**Crystals of three elements: mean nearest-neighbour distance and density**

This report covers 7 crystals of three elements. Their mean nearest-neighbour distance and density were obtained from EAM calculations carried out with LAMMPS. Unlike the other columns, the mean atomic mass needs no calculation. It follows from the formula.

```
crystal,structure,mean nearest-neighbour distance (Å),density (g/cm³),mean atomic mass (u)
Fe8Co7Pd,P4/mmm,2.4619,8.7,60.4
FeCoNi2,P4mm,2.4992,8.7,58.0
Co2NiCu2,P3m1,2.5064,8.8,60.7
MgAlAu2,P6_3/mmc,2.7792,9.6,111.3
FeCoPd2,I-4m2,2.6537,10.3,81.9
Ta3Co2Mo,Fmm2,2.5606,13.8,126.1
Fe2CoPt5,P4/mmm,2.6416,17.7,143.3
```

A higher density is usually found in the crystals with a higher mean atomic mass, although not in every case. The tendency does not hold for MgAlAu2 and FeCoPd2. The mean atomic mass of MgAlAu2 is higher, 111.3 u compared with 81.9 u, but its density, 9.6 g/cm³, is lower than that of FeCoPd2, 10.3 g/cm³. The atoms of MgAlAu2 occupy 19.297 Å³ each on average, against 13.234 Å³ for FeCoPd2. That extra room is enough to make MgAlAu2 less dense, despite its heavier atoms.